VASP 6.6.1 was used with LDA to calculate density and volume per atom. The calculations cover 11 crystals that contain palladium. The table below gives the results. The column for mean atomic mass does not come from the calculations. It is derived from the formula of each crystal.

```
crystal   structure  mean atomic mass (u)  density (g/cm³)  volume per atom (Å³)
Au3Pd     ReO3 type                 174.3             9.63                  30.1
CdPd         P4/mmm                 109.4            11.31                  16.1
Nb3Pd          Cmmm                  96.3             9.82                  16.3
ZnPd3    Cu3Au type                  96.2            11.55                  13.8
CuPd      CsCl type                  85.0            11.20                  12.6
MnPd         P4/mmm                  80.7             9.71                  13.8
BePd      CsCl type                  57.7             8.96                  10.7
K3Pd     Cu3Au type                  55.9             2.83                  32.8
Mg5Pd         P-62m                  38.0             3.44                  18.3
Be3Pd        I4/mmm                  33.4             5.86                   9.5
Be5Pd         F-43m                  25.2             4.92                   8.5
```

As a rule, the mean atomic mass is higher in crystals whose density is higher. The tendency does not hold for every pair. For ZnPd3, the density is higher than for Au3Pd (11.55 g/cm³ and 9.63 g/cm³), but the mean atomic mass is lower (96.2 u and 174.3 u). Although the atoms of Au3Pd are heavier than those of ZnPd3, Au3Pd has the lower density. This follows from the larger room its atoms occupy, with a volume per atom of 30.1 Å³ against 13.8 Å³.